Gap between filled and empty levels and maximum atomic spin moment across point defects in crystals that contain chlorine

Using VASP with PBE0, we obtained the gap between filled and empty levels and maximum atomic spin moment of 7 point defects in crystals that contain chlorine, listed in the table below. The crystal structures had been relaxed with PBEsol before these calculations.

```
crystal   crystal structure                                                             defect  gap between filled and empty levels (eV)  max. spin moment of an atom (μB)
NaCl              rock salt                                         Se-doped, cell of 54 atoms                                       2.3                             0.508
KNa4Cl5                Immm                                   H interstitial, cell of 31 atoms                                       4.5                             0.347
KCl                    Immm  Se-doped, −1% biaxial strain in the (110) plane, cell of 32 atoms                                       2.5                             0.518
MgAg6Cl8              Fm-3m                                       Ag vacancy, cell of 29 atoms                                       0.0                             0.100
K2NaCl3               P-3m1                 8.33% Se, +1.5% biaxial strain in the (0001) plane                                       0.0                             0.537
CsICl2                 R-3m                                         Se-doped, cell of 32 atoms                                       2.0                             0.498
Cs2TiCl6              Fm-3m                                          O-doped, cell of 36 atoms                                       1.1                             0.390
```

Across the table, the gap between filled and empty levels and the maximum atomic spin moment vary without a clear connection.